### Table of niobium-doped crystals with distance to the site's neighbours, change in volume per atom and substitution energy

The table lists the distance to the site's neighbours, change in volume per atom and substitution energy of 8 niobium-doped crystals. All values were calculated with PET-OMAD-S in UPET.

```
crystal	crystal structure	defect	mean distance to neighbours (Å)	change in volume (%)	substitution energy (eV)
ZrCo2	cubic Laves	Nb-doped, cell of 24 atoms	2.814	-0.84	0.6
TiTaWC3	I4mm	Nb-doped, cell of 30 atoms	2.197	0.04	0.2
TiTaAl6	Cmmm	Nb-doped, cell of 32 atoms	2.814	0.08	-0.4
WMoN2	P3m1	Nb-doped, cell of 32 atoms	2.191	0.39	-1.6
WSi2	I4/mmm	Nb-doped, −2.4% biaxial strain in the (001) plane, cell of 27 atoms	2.607	0.51	-0.3
TiCoSi	P-62m	Nb-doped, cell of 27 atoms	2.809	0.52	0.4
ZrHf2TiN4	P2/m	Nb-doped, cell of 32 atoms	2.257	0.61	1.3
WO3	P4/ncc	Nb-doped, cell of 32 atoms	1.981	1.01	-0.2
```

Compare the distance to the site's neighbours with the substitution energy. No clear pattern appears. No crystal in the table has a substitution energy above that of Nb-doped ZrHf2TiN4, which is 1.3 eV. No crystal has one below that of Nb-doped WMoN2, which is -1.6 eV. Split the table into two groups. The 4 crystals that contain tungsten have a mean substitution energy of -0.5 eV. The rest have a mean of 0.5 eV. Nb-doped TiTaWC3 (2.197 Å) and Nb-doped WMoN2 (2.191 Å) are close in distance to the site's neighbours. In substitution energy they are far apart, at 0.2 eV and -1.6 eV. Each defect is neutral. Its energy assumes that atoms are exchanged with the pure elements.